**Net spin moments per atom for crystals that contain manganese**

The table holds calculated net spin moments per atom. It covers 9 crystals that contain manganese. The method is LAK, and the program is VASP. The structures used here come from an earlier relaxation with PBEsol. Unlike the other columns, the mean atomic mass needs no calculation. It is fixed by the formula.

| crystal | net moment per atom (μB) | mean atomic mass (u) |
|---|---|---|
| MnZnTe2 (P4/mmm) | 0.000 | 93.9 |
| MnFe3CoNiPt2 (Amm2) | 2.032 | 91.3 |
| MnTeSe (P2_1/c) | 0.306 | 87.2 |
| Mn2Co5Pt (P4/mmm) | 2.035 | 75.0 |
| Mn2SeS (P-6m2) | 0.000 | 55.2 |
| MnS2 (Pnma) | 0.000 | 39.7 |
| Mn3TeO6 (R3) | 0.505 | 38.8 |
| SrMnO3 (C222_1) | 0.601 | 38.1 |
| SrMnO3 (cubic perovskite) | 0.614 | 38.1 |

The net spin moment per atom does not follow the mean atomic mass in any clear way here.